**Computed effective hole mass and band gap for crystals of space group R-3m**

The table lists the calculated effective hole mass and band gap of 17 crystals of space group R-3m, obtained with r2SCAN in GPAW. The mean atomic mass follows from the formula and is not a calculated result.

| crystal | mean atomic mass (u) | hole mass (mₑ) | band gap (eV) |
|---|---|---|---|
| RbICl2 | 70.82 | 1.3 | 2.35 |
| NaN3 | 16.25 | 2.2 | 4.50 |
| Ba2CaB2O6 | 39.30 | 1.5 | 4.98 |
| La4HfTi3O14 | 50.08 | 0.7 | 3.40 |
| Ga4Cl7 | 47.91 | 2.7 | 3.35 |
| NaSbN2 | 43.19 | 1.8 | 2.28 |
| K3Cu3As2 | 57.22 | 0.9 | 1.46 |
| TlBiS2 | 119.37 | 0.2 | 0.66 |
| K2LiLuCl6 | 47.28 | 1.6 | 5.74 |
| Cs4HgP2 | 113.45 | 1.3 | 1.03 |
| CaAs2C | 50.48 | 0.2 | 0.78 |
| TaAgN2 | 79.21 | 0.4 | 1.19 |
| Tl2CdSe2O6 | 70.46 | 1.3 | 3.43 |
| CsICl2 | 82.68 | 1.5 | 2.55 |
| MgCN2 | 16.08 | 1.2 | 4.30 |
| NaNbN2 | 35.98 | 0.3 | 1.34 |
| Li6BiSb | 46.55 | 0.2 | 0.89 |

The crystals with a larger band gap mostly also have a larger effective hole mass. MgCN2 runs against this tendency: its band gap is larger than that of NaSbN2 (4.30 eV vs. 2.28 eV), but its effective hole mass is smaller (1.2 mₑ vs. 1.8 mₑ). Ba2CaB2O6 is a further exception: its band gap is larger than that of Ga4Cl7 (4.98 eV vs. 3.35 eV), yet its effective hole mass is smaller than that of Ga4Cl7 (1.5 mₑ vs. 2.7 mₑ). A pair with similar band gap but clearly different effective hole mass is La4HfTi3O14 (3.40 eV, 0.7 mₑ) and Ga4Cl7 (3.35 eV, 2.7 mₑ). The mean effective hole mass is 1.8 mₑ for the 4 crystals that contain chlorine and 0.9 mₑ for the others.